Using GPAW at the revPBE level, we calculated the electron affinity, band gap and ionisation energy of 7 films that contain silicon. The results are tabulated below. The crystal structures were relaxed beforehand with PBEsol.

```
crystal,crystal structure,film,electron affinity (eV),band gap (eV),ionisation energy (eV)
SiGeN2O(001),P2_1,14.4 Å,3.343,2.837,6.18
SiO2(100),rutile,18.9 Å,3.514,4.686,8.20
Si2GeSn(11-20),R3m,"8.2 Å, H-capped",3.255,1.265,4.52
Si2GeN4(010),P2_1/m,5.9 Å,4.320,1.730,6.05
CdSiP2(11-20),R3m,7.8 Å,4.457,0.534,4.99
Si3GeSn2(100),Imm2,"8.2 Å, H-capped",3.502,0.951,4.45
Al2SiGeO7(010),Cm,11.8 Å,3.897,3.069,6.97
```

Sorting the table by band gap shows the ionisation energy generally increasing as well, with some exceptions. Si2GeSn(11-20) and CdSiP2(11-20) go against this tendency. Si2GeSn(11-20) has the larger band gap (1.265 eV against 0.534 eV), yet its ionisation energy is lower (4.52 eV against 4.99 eV).